**Computed bulk modulus, elastic constant C13 and Debye temperature for crystals of four elements**

Using Stillinger-Weber in LAMMPS, we calculated the bulk modulus, elastic constant C13 and Debye temperature of 8 crystals of four elements, and the results are collected in the table below.

| crystal | bulk modulus (GPa) | C13 (GPa) | elastic Debye temperature (K) |
|---|---|---|---|
| Zn3Cd2Te2S3 (R3m) | 80.46 | 50.4 | 290 |
| Zn5CdSe4S2 (R3) | 77.06 | 49.2 | 308 |
| Zn2Cd4TeS5 (P3m1) | 73.09 | 41.7 | 320 |
| ZnCd2Te2Se (I-4m2) | 48.75 | 36.2 | 212 |
| Hg5Te2Se2S (R3m) | 48.83 | 36.1 | 154 |
| CdHg2Te2S (P3m1) | 48.59 | 33.1 | 171 |
| Cd6Te2SeS3 (P3m1) | 51.27 | 30.6 | 249 |
| Cd5Te2Se2S (R3m) | 48.72 | 29.5 | 229 |

On the whole, crystals with a higher Debye temperature also have a higher bulk modulus, though the rule is not strict. The comparison of Zn2Cd4TeS5 with Zn3Cd2Te2S3 goes against the trend. With 320 K to 290 K, Zn2Cd4TeS5 has the higher Debye temperature, but with 73.09 GPa to 80.46 GPa, its bulk modulus is the lower of the two. The 4 crystals that contain zinc have a mean Debye temperature of 282 K, against 201 K for the rest.